**Summary of volume per atom and maximum atomic spin moment for crystals that contain rhenium**

Below are 10 crystals that contain rhenium. Their volume per atom and maximum atomic spin moment were calculated using PBE+U as implemented in VASP. Unlike the other columns, the mean atomic mass comes straight from the formula rather than from the calculations.

```
crystal	structure	mean atomic mass (u)	volume per atom (Å³)	max. spin moment of an atom (μB)
Gd3ReO7	Cmcm	70.00	13.8	6.85
VReO4	Cmcm	50.19	10.9	1.82
CrCo2ReO6	R3	45.21	10.7	3.08
Ba4VRe2O12	R-3m	61.30	14.1	2.27
Ba4CoRe2O12	R-3m	61.72	14.2	2.74
La3CrReO9	P-1	57.07	14.2	2.83
Eu2Re15Ge2	R-3m	170.65	17.2	6.61
Ba4MnRe2O12	R-3m	61.51	14.4	4.57
Mn2CoReO6	P-1	45.10	11.0	4.60
Ba4NiRe2O12	R3m	61.71	14.6	1.77
```

The values give no clear sign that maximum atomic spin moment and mean atomic mass are connected in this set. The maximum atomic spin moment ranges from 1.77 μB for Ba4NiRe2O12 to 6.85 μB for Gd3ReO7. Calculations of this kind do not show whether all of these crystals can be made, and some exist only on paper.